We ran r2SCAN calculations in the unnamed plane-wave code on 6 crystals that contain selenium and collected their effective electron mass, basal-plane lattice thermal conductivity at 300 K and minimum optical phonon frequency in the table below.

| crystal | structure | electron mass (mₑ) | basal-plane lattice thermal conductivity at 300 K (W/(m K)) | min. optical phonon at Γ (cm⁻¹) |
|---|---|---|---|---|
| Zn5HgSe2S4 | P3m1 | 0.16 | 3.8 | 24 |
| Zn5CdSe2S4 | P3m1 | 0.17 | 10.3 | 31 |
| Zn4Te2SeS | P3m1 | 0.15 | 8.4 | 37 |
| Al4CdAs4Se | R3m | 0.34 | 20.9 | 37 |
| MgZn3Se4 | P3m1 | 0.14 | 13.9 | 41 |
| Zn2AlAgSe4 | I-42m | 0.14 | 3.5 | 46 |

There is a rough trend in the table: a higher minimum optical phonon frequency mostly comes with a smaller effective electron mass. Take Al4CdAs4Se (minimum optical phonon frequency 37 cm⁻¹, effective electron mass 0.34 mₑ) and Zn5HgSe2S4 (minimum optical phonon frequency 24 cm⁻¹, effective electron mass 0.16 mₑ). The first has the higher minimum optical phonon frequency, but its effective electron mass is larger, which goes against the trend.